This memo collects calculated maximum shift of a host atom and gap between filled and empty levels for 8 point defects in crystals that contain oxygen. The calculations were run with PBEsol in Quantum ESPRESSO.

| crystal | crystal structure | defect | max. shift of a host atom (Å) | gap between filled and empty levels (eV) |
|---|---|---|---|---|
| Al3InO6 | R3 | Al vacancy (site 2 of 3), cell of 39 atoms | 0.198 | 0.00 |
| NaFeO2 | C2/m | Na vacancy, cell of 31 atoms | 0.219 | 0.00 |
| IrO2 | – | Ir vacancy, sheet, cell of 35 atoms | 0.365 | 0.00 |
| SiGeN2O | Cm | Ge interstitial, cell of 31 atoms | 0.881 | 2.04 |
| MgZnO2 | R-3m | Mg-on-Zn antisite, +2.4% biaxial strain in the (0001) plane, cell of 28 atoms | 0.022 | 2.55 |
| BaSr2Ti3O9 | P4/mmm | Ba-on-Sr antisite, cell of 30 atoms | 0.049 | 1.83 |
| YAsO4 | I4_1/amd | Y interstitial, cell of 37 atoms | 0.769 | 0.06 |
| In2O3 | Ia-3 | Li interstitial, cell of 41 atoms | 0.141 | 0.00 |

In this table, the maximum shift of a host atom and the gap between filled and empty levels show no clear relation to each other.